## Table of bulk modulus, shear modulus and mean nearest-neighbour distance for elemental crystals

The bulk modulus, shear modulus and mean nearest-neighbour distance shown here for 8 elemental crystals are calculated values. The unnamed code was used, with rVV10 as the method.

\begin{tabular}{lrrrr}
\hline
crystal & structure & bulk modulus (GPa) & shear modulus (GPa) & mean nearest-neighbour distance (Å) \\
\hline
Se & P3\_121 & 26.34 & 14.84 & 2.467 \\
Ac & fcc & 25.98 & 14.12 & 4.019 \\
La & fcc & 27.95 & 15.11 & 3.749 \\
Te & P3\_121 & 28.05 & 16.23 & 2.929 \\
C & R-3m & 156.36 & 112.98 & 1.426 \\
C & diamond & 422.69 & 511.18 & 1.552 \\
Y & fcc & 41.84 & 23.41 & 3.571 \\
Sc & fcc & 54.14 & 23.57 & 3.251 \\
\hline
\end{tabular}

The largest mean nearest-neighbour distance in the table is found for Ac (4.019 Å), the smallest for C (R-3m) (1.426 Å). In general, the mean nearest-neighbour distance is smaller where the shear modulus is higher. Y and Se go against this. Although the shear modulus of Y (23.41 GPa) is higher than that of Se (14.84 GPa), a larger mean nearest-neighbour distance is obtained for Y: 3.571 Å against 2.467 Å. For Se and La, almost equal values of shear modulus are found, 14.84 GPa and 15.11 GPa, while the mean nearest-neighbour distance differs clearly: 2.467 Å against 3.749 Å.